Exercise: comparing formation energy and mean nearest-neighbour distance across crystals that contain silicon

We start from a table of 8 crystals that contain silicon. For each one it gives the formation energy and mean nearest-neighbour distance, as calculated with PET-OMAD-S in UPET.

\begin{tabular}{lrr}
\hline
crystal & formation energy (eV/atom) & mean nearest-neighbour distance (Å) \\
\hline
Ti6Si2B (P-62m) & -0.69 & 2.479 \\
MgZnSi2Sb2As2 (C2) & -0.07 & 2.476 \\
HfTi2TaSi4 (Pmmm) & -0.50 & 2.603 \\
PdSiGe (P31m) & -0.20 & 2.464 \\
SrAlSi (P-6m2) & -0.42 & 2.757 \\
ZrTaSiGe (Pmm2) & -0.42 & 2.658 \\
HfTi3Si4 (Pmm2) & -0.58 & 2.608 \\
BeSiN2 (P3m1) & -1.21 & 1.723 \\
\hline
\end{tabular}

Looking down the mean nearest-neighbour distance column, the largest value belongs to SrAlSi (2.757 Å) and the smallest to BeSiN2 (1.723 Å). In this table, the mean nearest-neighbour distance and the formation energy show no clear relation. With mean nearest-neighbour distances of 2.479 Å and 2.464 Å, Ti6Si2B and PdSiGe are close in mean nearest-neighbour distance, but their formation energies (-0.69 eV/atom and -0.20 eV/atom) are not.